## Table of Poisson's ratio and bulk modulus, crystals of space group Cm

The table lists the Poisson's ratio and bulk modulus of 16 crystals of space group Cm, calculated with PET-OMat-S in UPET.

```
crystal        Poisson's ratio  bulk modulus (GPa)
Ag2HgSiTeSe3            0.3470                41.7
In5BiSb4                0.3169                33.5
Zr3Hf2MoN6              0.2663               249.9
AlGa5Sb6                0.2413                44.2
Si5GeSnC3               0.2113                87.4
Al2GaAs2P               0.2494                69.3
Ge3C                    0.2377                84.9
Ta2Nb2WMoC3N3           0.2824               319.4
Si3GeSn2                0.2305                58.2
ScAl2GaN4               0.2926               166.6
ScAl2In3N6              0.2982               139.6
Zn3PbTe2SeS             0.3379                36.1
Zr2TaCo3                0.4111               148.6
SrCaLiPt                0.2521                21.4
Cd12TeSe9S2             0.3459                44.9
TaW3Si7Ge               0.2026               199.7
```

For Zr2TaCo3 the Poisson's ratio is 0.4111, the highest Poisson's ratio listed. For TaW3Si7Ge it is 0.2026, the lowest Poisson's ratio listed. No clear relation between the bulk modulus and the Poisson's ratio is seen in this table.